### Calculated longitudinal speeds of sound of crystals that contain tin

This table holds calculated longitudinal speeds of sound for 6 crystals that contain tin. I ran the calculations in VASP 6.6.1 at the LAK level. Unlike the other columns, the mean atomic mass comes from the formula, not from the calculations.

| crystal | structure | longitudinal speed of sound (km/s) | mean atomic mass (u) |
|---|---|---|---|
| SnPbO3 | cubic perovskite | 5.7 | 74.8 |
| SiSn | zinc blende | 5.3 | 73.4 |
| SnC | zinc blende | 6.3 | 65.4 |
| BaSnO3 | cubic perovskite | 6.5 | 60.8 |
| ZrSnO3 | cubic perovskite | 6.7 | 51.6 |
| SnC7 | P-43m | 10.2 | 25.3 |

The mean atomic mass and the longitudinal speed of sound tend to move in opposite directions, with some exceptions. I note SnPbO3 and SiSn as one departure from the rule. The mean atomic mass of SnPbO3 (74.8 u) is higher than that of SiSn (73.4 u), and still its longitudinal speed of sound, 5.7 km/s, is higher than 5.3 km/s. The longitudinal speed of sound ranges from 5.3 km/s for SiSn to 10.2 km/s for SnC7.